**Worked example with crystals that contain titanium and their density and mean nearest-neighbour distance**

We calculated the density and mean nearest-neighbour distance for 8 crystals that contain titanium and collected the results in the table below. The method was PBE, and the program was SIESTA 5.4.2. The column with the mean atomic mass was taken from the formulas, not from the calculations.

```
crystal           mean atomic mass (u)  density (g/cm³)  mean nearest-neighbour distance (Å)
TiFeO3 (R3c)                     30.34              4.8                                1.933
TiCrC2 (R-3m)                    30.97              5.6                                2.080
TiZnO3 (R-3)                     32.25              5.0                                1.914
Li2TiNb (P4/mmm)                 38.66              4.1                                2.721
Ti4TaC5 (I4/mmm)                 43.25              6.9                                2.154
TiAl8Au3 (C222)                  71.22              6.5                                2.726
TiAu2 (I4/mmm)                  147.27             14.2                                2.819
TiW7 (Im-3m)                    166.84             17.2                                2.755
```

The largest mean nearest-neighbour distance in the table belonged to TiAu2, with 2.819 Å, and the smallest to TiZnO3, with 1.914 Å. Next we compared the mean atomic mass with the mean nearest-neighbour distance. Crystals with a higher mean atomic mass mostly had a larger mean nearest-neighbour distance as well, though not in every case. The trend breaks for TiZnO3 and TiFeO3. Although the mean atomic mass of TiZnO3 is higher (32.25 u, compared with 30.34 u for TiFeO3), the mean nearest-neighbour distance of TiZnO3 is smaller (1.914 Å, compared with 1.933 Å).